# Volume per atom and minimum direct gap for crystals of two elements

Listed: 7 crystals of two elements, with their volume per atom and minimum direct gap from r2SCAN calculations in GPAW. No calculation is needed for the mean atomic mass, which follows from the formula.

```
crystal           volume per atom (Å³)  mean atomic mass (u)  minimum direct gap (eV)
LiCl (rock salt)                 16.75                 21.20                      7.3
CsCl (CsCl type)                 35.45                 84.18                      5.9
AgCl (rock salt)                 21.31                 71.66                      3.5
SnO2 (Cc)                        22.17                 50.24                      3.0
InCl3 (R-3c)                     24.64                 55.29                      2.6
CuCl (rock salt)                 16.47                 49.50                      2.2
WSe3 (P4/ncc)                    30.02                105.19                      0.7
```

Volume per atom: maximum 35.45 Å³ (CsCl), minimum 16.47 Å³ (CuCl). Crystals with a higher mean atomic mass mostly have a larger volume per atom as well. This does not hold for AgCl and SnO2. The mean atomic mass of AgCl, 71.66 u, exceeds the 50.24 u of SnO2, but the volume per atom of AgCl is smaller: 21.31 Å³ against 22.17 Å³.